## Results for crystals of three elements: Young's modulus and minimum optical phonon frequency

Using the unnamed code at the PBE+D3(BJ) level, we obtain the Young's modulus and minimum optical phonon frequency of 12 crystals of three elements, listed in the table.

| crystal | structure | Young's modulus (GPa) | min. optical phonon at Γ (cm⁻¹) |
|---|---|---|---|
| TiTaSe4 | P-6m2 | 83.40 | 32 |
| TiMoS4 | P-6m2 | 78.20 | 32 |
| GePbF8 | C2/m | 65.05 | -278 |
| As4Te3S3 | R3m | 63.81 | 15 |
| Nb2TeS3 | Pmn2_1 | 58.00 | 16 |
| ZrPtS4 | P2/c | 49.02 | -42 |
| GaInSe2 | C2/m | 46.77 | 37 |
| TiSnSe4 | P2/m | 46.26 | 49 |
| Ga2TeSe | P3m1 | 44.61 | 20 |
| In8Se5S3 | P3m1 | 39.20 | 13 |
| Ga2SbBr | Cm | 26.32 | 26 |
| Ca2BrCl3 | P3m1 | 23.20 | 27 |

The minimum optical phonon frequency is highest for TiSnSe4, at 49 cm⁻¹, and lowest for GePbF8, at -278 cm⁻¹. In this table the minimum optical phonon frequency and the Young's modulus show no clear relation.

The table reports phonon frequencies, and negative values in it denote imaginary frequencies. These indicate that the crystal is not stable in the structure we compute.